### Ionisation energy and minimum direct gap of sheets that contain sulfur

For each of 10 sheets that contain sulfur, the table shows the ionisation energy and minimum direct gap. These figures were computed with r2SCAN+D3(BJ), using GPAW. The structures come from an earlier relaxation with PBE+D3(BJ).

```
crystal                            form  ionisation energy (eV)  minimum direct gap (eV)
GeSnSe2S2                      2 layers                   6.029                      0.6
Sb2S3                          2 layers                   5.672                      0.6
CaBiS2F                    single layer                   5.002                      1.0
In2S3             turned 180°, S over S                   7.174                      1.3
GeSnS4                         2 layers                   6.758                      1.4
InS        turned 180°, S over a hollow                   6.341                      1.8
SnS2              turned 180°, S over S                   7.060                      2.0
As2S3                      single layer                   5.866                      2.5
GaS              turned 180°, S over Ga                   6.262                      2.7
Al2SeS                         3 layers                   5.937                      2.8
```

Sorted by minimum direct gap, the crystals show no orderly pattern in their ionisation energies. The ionisation energy ranges from 5.002 eV for CaBiS2F to 7.174 eV for In2S3. Splitting the table helps here. The 3 crystals that contain tin have a mean ionisation energy of 6.616 eV, the others one of 6.036 eV.